Listed below are the lattice parameter a and elastic constant C12 of 12 crystals with the cubic perovskite structure. None of the values is taken from experiment: each was calculated with MACE-MPA-0, with MACE used for the runs.

```
crystal	a (Å)	C12 (GPa)
AlSbO3	3.794	140.10
YTiO3	3.898	133.53
NaNbO3	4.008	76.14
TaPbO3	4.094	123.25
RbNbO3	4.102	79.53
HfPbO3	4.158	99.32
BaZrO3	4.256	81.92
CsHgCl3	5.406	22.15
CsCdBr3	5.645	14.08
KPbCl3	5.704	8.65
CsPbCl3	5.752	9.35
RbPbBr3	5.993	8.28
```

The elastic constant C12 ranges from 8.28 GPa for RbPbBr3 to 140.10 GPa for AlSbO3. On the whole, a larger lattice parameter a is accompanied by a lower elastic constant C12, though some exceptions occur.

Exceptions do occur. For HfPbO3, a lattice parameter a of 4.158 Å is found together with an elastic constant C12 of 99.32 GPa, and for NaNbO3, a lattice parameter a of 4.008 Å together with an elastic constant C12 of 76.14 GPa. Thus HfPbO3 has the larger lattice parameter a, but its elastic constant C12 is higher. The 7 crystals that contain oxygen have a mean elastic constant C12 of 104.83 GPa, whereas the mean for the others is 12.50 GPa.